The band gaps of crystals that contain tellurium

We calculated the band gaps of 9 crystals that contain tellurium with HSE06@PBE in GPAW, and the results are listed below. Before these calculations, all structures were relaxed with PBE. We did not calculate the mean atomic mass. It is simply worked out from the chemical formula.

```
crystal        structure  mean atomic mass (u)  band gap (eV)
GaTlTeSe              C2                120.17           0.61
SrHgTeO             Cmcm                107.95           0.73
As2Te3              C2/m                106.53           0.83
CdHgTeS               P2                118.16           0.86
Zn4Te2SeS           P3m1                 78.47           1.12
Zn4Te2SeS             Cm                 78.47           1.77
Mg4Cd2Te3Se2S         Cm                 74.57           1.88
NaYTeSe              R3m                 79.62           2.13
K8Te3Se            Pm-3m                 64.55           2.71
```

On the whole, crystals with a higher mean atomic mass have a smaller band gap, though not every pair follows this. Not all crystals follow this pattern. The mean atomic mass is higher for NaYTeSe (79.62 u) than for Zn4Te2SeS (P3m1) (78.47 u), whereas the band gap of NaYTeSe (2.13 eV) is larger than that of Zn4Te2SeS (P3m1) (1.12 eV). The 6 crystals that contain selenium have a mean band gap of 1.70 eV. The others average 0.81 eV. No crystal here goes above the band gap of K8Te3Se, which is 2.71 eV, or below that of GaTlTeSe, which is 0.61 eV. A calculation of this kind cannot tell us whether a crystal can be made, and some of the crystals listed here exist only on paper.